The table below lists the mean nearest-neighbour distance and density of 8 crystals of four elements, as calculated with GFN1-xTB in tblite. The mean atomic mass is not a result of the calculations but follows directly from the chemical formula.

```
crystal             mean nearest-neighbour distance (Å)  mean atomic mass (u)  density (g/cm³)
Si3GeSnC3 (Cm)                                   2.0009                  39.0            4.453
Al3GaAsP3 (Cm)                                   2.3928                  39.8            3.051
Si7Ge2Sn2C (Cm)                                  2.2903                  49.3            3.818
Al2Ga2As3P (P-4m2)                               2.4342                  56.1            4.129
Ga3In4AsN6 (R3m)                                 2.1523                  59.1            6.133
Al5Ga2Sb2As5 (R3m)                               2.4624                  63.7            4.484
In4BAsP4 (Imm2)                                  2.4549                  66.9            4.707
CdW6SiSe6 (P-6)                                  2.6411                 122.7           10.050
```

A tendency can be seen in the table: where the mean nearest-neighbour distance is larger, the mean atomic mass is usually higher too. Exceptions do occur. For Al3GaAsP3, a mean nearest-neighbour distance of 2.3928 Å is found together with a mean atomic mass of 39.8 u, and for Ga3In4AsN6, a mean nearest-neighbour distance of 2.1523 Å together with a mean atomic mass of 59.1 u. Thus Al3GaAsP3 has the larger mean nearest-neighbour distance, but its mean atomic mass is lower. At one end of the range lies CdW6SiSe6, whose mean nearest-neighbour distance of 2.6411 Å is the largest in the table. At the other end lies Si3GeSnC3, with 2.0009 Å.